## Worked example: effective hole mass and minimum direct gap of crystals that contain arsenic

Using GPAW at the PBEsol+D3 level, we computed the effective hole mass and minimum direct gap of 6 crystals that contain arsenic. The table collects these results. Each crystal structure was first relaxed with PBE, and the calculations started from these geometries. No calculation is behind the mean atomic mass. The formula of each crystal determines it.

| crystal | structure | mean atomic mass (u) | hole mass (mₑ) | minimum direct gap (eV) |
|---|---|---|---|---|
| Au2AsPO8 | C2 | 52 | 2.7 | 1.583 |
| LiBeAs | P6_3/mmc | 30 | 0.4 | 2.330 |
| Si2As2O | Cmc2_1 | 44 | 0.8 | 1.441 |
| AlGa2As2P | Imm2 | 58 | 0.1 | 0.928 |
| GaAlAs2 | P-4m2 | 62 | 0.1 | 0.814 |
| Al4SbAs3 | Cm | 57 | 0.2 | 0.910 |

- Crystals with a larger effective hole mass mostly have a lower mean atomic mass, although this is a tendency rather than a strict rule.
- Compare Au2AsPO8 with LiBeAs. Although Au2AsPO8 has the larger effective hole mass of the two (2.7 mₑ against 0.4 mₑ), its mean atomic mass of 52 u is higher than the 30 u of LiBeAs.
- The 3 crystals that contain aluminium have a mean effective hole mass of 0.1 mₑ, the others one of 1.3 mₑ.